The table below lists the maximum zone-centre phonon frequency without LO shift, longitudinal speed of sound and shear modulus of 9 crystals that contain germanium, all calculated with PBE in the unnamed plane-wave code.

| crystal | max. phonon at Γ, no LO shift (cm⁻¹) | longitudinal speed of sound (km/s) | shear modulus (GPa) |
|---|---|---|---|
| SiGe5N8 (I-4) | 843.3 | 7.96 | 106 |
| Ge2B13 (R-3m) | 928.9 | 9.28 | 106 |
| HfTiSi2Ge2 (F222) | 359.9 | 5.81 | 94 |
| ZrGeO4 (P2/c) | 805.5 | 6.72 | 45 |
| Ge3TeS2 (P-3m1) | 233.7 | 4.78 | 44 |
| Y2HfGeO7 (Cm) | 863.1 | 5.62 | 40 |
| GeO2 (P4_12_12) | 893.0 | 3.75 | 24 |
| Li2CdGeSe4 (I-42m) | 340.6 | 3.53 | 14 |
| Hf2GeO6 (C2) | 929.6 | 2.34 | 12 |

Of all the crystals listed, Ge2B13 has the highest longitudinal speed of sound (9.28 km/s) and Hf2GeO6 the lowest (2.34 km/s). Crystals with a higher longitudinal speed of sound tend, on the whole, to have a higher shear modulus as well. Compare ZrGeO4 with HfTiSi2Ge2: ZrGeO4 has the higher longitudinal speed of sound, 6.72 km/s as against 5.81 km/s, and yet its shear modulus (45 GPa) is lower than that of HfTiSi2Ge2 (94 GPa).